### Calculated densities of crystals that contain tin

The table below lists the densities of 10 crystals that contain tin, as calculated with PBEsol in VASP. The mean atomic mass given in the table is not a result of the calculations but follows directly from the formula.

| crystal | mean atomic mass (u) | density (g/cm³) |
|---|---|---|
| Si7Ge2Sn (R3m) | 46 | 3.507 |
| Ag2SnTe3 (Cc) | 120 | 6.140 |
| Cu2AgSn (R-3m) | 88 | 9.494 |
| Cs4SnTeS3 (Imm2) | 97 | 4.026 |
| SnBi2Se4 (I-4m2) | 122 | 7.101 |
| AgSnF6 (P-1) | 43 | 4.707 |
| ZnCdCu4Sn2S8 (C2) | 58 | 4.782 |
| InAu4Sn (R3) | 170 | 14.538 |
| CuAg3Pd2Sn2 (Pm) | 105 | 10.524 |
| CdCu2SnS4 (I-42m) | 61 | 4.865 |

The density and the mean atomic mass rise together in most cases, though not in every pair of crystals. Cu2AgSn departs from this trend. Its density is higher than that of Ag2SnTe3 (9.494 g/cm³ against 6.140 g/cm³), yet its mean atomic mass is lower (88 u against 120 u). Density is the mean atomic mass divided by the volume per atom. For Ag2SnTe3, the volume per atom is 32.3 Å³, against 15.5 Å³ for Cu2AgSn, and this larger volume more than offsets its heavier atoms. That is why Ag2SnTe3 is the less dense crystal. Another such case is that of ZnCdCu4Sn2S8 and Cs4SnTeS3. The density of ZnCdCu4Sn2S8, 4.782 g/cm³, is higher than that of Cs4SnTeS3, 4.026 g/cm³, whereas the mean atomic mass of ZnCdCu4Sn2S8 (58 u) is lower than that of Cs4SnTeS3 (97 u). The atoms of Cs4SnTeS3 take up more room than those of ZnCdCu4Sn2S8, at 40.1 Å³ per atom compared with 20.1 Å³. Because density equals the mean atomic mass divided by the volume per atom, this is sufficient to make Cs4SnTeS3 the less dense of the two, even though its atoms are heavier. Of the crystals listed, InAu4Sn has the highest density, at 14.538 g/cm³, and Si7Ge2Sn the lowest density, at 3.507 g/cm³. Of the crystals in the table, 3 contain sulfur. Their mean density is 4.558 g/cm³, while that of the remaining crystals is 8.002 g/cm³.